## Films that contain sodium: surface energy and minimum direct gap

For each of 9 films that contain sodium, the table gives surface energy and minimum direct gap. Values are results of r2SCAN calculations carried out with VASP.

| crystal | crystal structure | film | surface energy (J/m²) | minimum direct gap (eV) |
|---|---|---|---|---|
| NaCuSe(100) | P4/nmm | 6.0 Å | 0.45 | 0.689 |
| NaMgSb(101) | P4/nmm | 11.8 Å | 0.69 | 0.925 |
| NaBeAs(11-20) | P6_3/mmc | 7.6 Å | 0.91 | 2.072 |
| NaLiSiH6(110) | F-43m | 7.5 Å | 0.42 | 2.264 |
| Na2Se(110) | antifluorite | 4.8 Å | 0.37 | 2.704 |
| Na2SeO4(010) | Fddd | 12.9 Å | 0.44 | 3.984 |
| NaReO4(001) | I4_1/a | 5.8 Å | 0.23 | 4.063 |
| RbNaF2(110) | P4/mmm | 7.9 Å | 0.05 | 5.217 |
| ThNa2F6(10-10) | P-62m | 5.2 Å | 0.36 | 7.170 |

The minimum direct gap and the surface energy broadly move in opposite directions: a larger minimum direct gap usually comes with a lower surface energy. A counterexample is NaBeAs(11-20) against NaCuSe(100): its minimum direct gap is larger (2.072 eV against 0.689 eV), but its surface energy of 0.91 J/m² is higher than the 0.45 J/m² of NaCuSe(100). The largest minimum direct gap in the table belongs to ThNa2F6(10-10) (7.170 eV), the smallest to NaCuSe(100) (0.689 eV).